### Values of formation energy and electronic permittivity for crystals that contain sulfur

We calculated formation energy and electronic permittivity for 9 crystals that contain sulfur. The method was r2SCAN+D4 and the program was the unnamed code. The results are collected in the table below.

| crystal | formation energy (eV/atom) | electronic relative permittivity |
|---|---|---|
| BaSrCu2S2F2 (P4mm) | -2.326 | 5.02 |
| Cs6TeSF2 (Fm-3m) | -1.883 | 3.56 |
| LiGaS2 (I-42d) | -1.253 | 4.59 |
| Zn2AlAgS3O (Cm) | -1.167 | 5.31 |
| LiGaSeS (I2_12_12_1) | -1.147 | 4.99 |
| Al2TeS2 (I4_1md) | -1.071 | 5.17 |
| ZnS (zinc blende) | -1.042 | 5.43 |
| ZnS (P6_3mc) | -1.041 | 5.41 |
| Ga2SiS (I-42d) | -0.363 | 10.18 |

For the electronic permittivity, the two ends of the range are Ga2SiS and Cs6TeSF2. Ga2SiS sits at the top with 10.18, and Cs6TeSF2 sits at the bottom with 3.56. The electronic permittivity and the formation energy tend to move together. A crystal with a higher electronic permittivity usually has a higher formation energy as well. Not every pair fits. Compare BaSrCu2S2F2 (electronic permittivity 5.02, formation energy -2.326 eV/atom) with LiGaS2 (electronic permittivity 4.59, formation energy -1.253 eV/atom). The electronic permittivity is higher for BaSrCu2S2F2, and yet the formation energy is lower. A useful pair is BaSrCu2S2F2 and LiGaSeS. Their electronic permittivity is almost equal (5.02 and 4.99), but the formation energy is -2.326 eV/atom for BaSrCu2S2F2 and -1.147 eV/atom for LiGaSeS. For the electronic permittivity, a mean of 6.59 holds for the 3 crystals that contain gallium, and a mean of 4.98 for the others.